Comparing crystals of 5 elements by mean nearest-neighbour distance, density and minimum direct gap

In this example, the unnamed code and rVV10 were used to calculate the mean nearest-neighbour distance, density and minimum direct gap for 8 crystals of 5 elements, and the results are collected in the table below. Strictly speaking, the mean atomic mass is not a result of these calculations but a value that follows from the formula.

| crystal | structure | mean nearest-neighbour distance (Å) | mean atomic mass (u) | density (g/cm³) | minimum direct gap (eV) |
|---|---|---|---|---|---|
| PtH12C12N2Cl4 | P-1 | 1.3077 | 16.8 | 2.416 | 0.95 |
| AsH2C8SF3 | P-1 | 1.3605 | 17.5 | 2.311 | 1.32 |
| H2C9S2N2Cl2 | P-1 | 1.3816 | 16.1 | 1.992 | 1.23 |
| H2C9S2Br2N2 | P-1 | 1.4016 | 21.3 | 2.484 | 1.29 |
| HgH4C3NCl2 | P-1 | 1.5059 | 29.6 | 3.556 | 2.59 |
| SrCaZrSnO6 | F-43m | 2.2281 | 43.4 | 5.124 | 3.62 |
| BaSrZrSnO6 | F-43m | 2.2586 | 53.1 | 6.039 | 3.90 |
| Li3AlGa2Se3S3 | Cm | 2.5452 | 43.4 | 3.929 | 0.87 |

Next, compare mean atomic mass and mean nearest-neighbour distance. In this table, a higher mean atomic mass usually goes along with a larger mean nearest-neighbour distance. Exceptions do occur, such as PtH12C12N2Cl4 compared with H2C9S2N2Cl2. With 16.8 u against 16.1 u, PtH12C12N2Cl4 has the higher mean atomic mass, but its mean nearest-neighbour distance (1.3077 Å) is smaller than that of H2C9S2N2Cl2 (1.3816 Å). Among these crystals, Li3AlGa2Se3S3 has the largest mean nearest-neighbour distance (2.5452 Å). The smallest value, 1.3077 Å, is found for PtH12C12N2Cl4.